For 7 crystals of three elements, the maximum atomic spin moments were calculated with LDA in VASP 6.6.1, and the results are collected below. The crystal structures had been relaxed beforehand with a different method, PBE. Only the mean atomic mass is not a calculated result. It is obtained from the formula.

```
crystal   structure  max. spin moment of an atom (μB)  mean atomic mass (u)
Sc5CoSb3   P6_3/mcm                             0.000                    72
ZnCuO2        P-4m2                             0.418                    40
Ni8CN         Fm-3m                             0.621                    50
FeHSe2         Pnnm                             0.745                    54
TiVO4        Pmn2_1                             0.884                    27
NiCO3          R-3c                             1.566                    24
K3Fe2Cl7     I4/mmm                             3.488                    40
```

On the whole, the mean atomic mass is lower where the maximum atomic spin moment is larger, although the rule is not strict. One exception is FeHSe2, which has a larger maximum atomic spin moment than ZnCuO2 (0.745 μB against 0.418 μB) but a higher mean atomic mass (54 u against 40 u).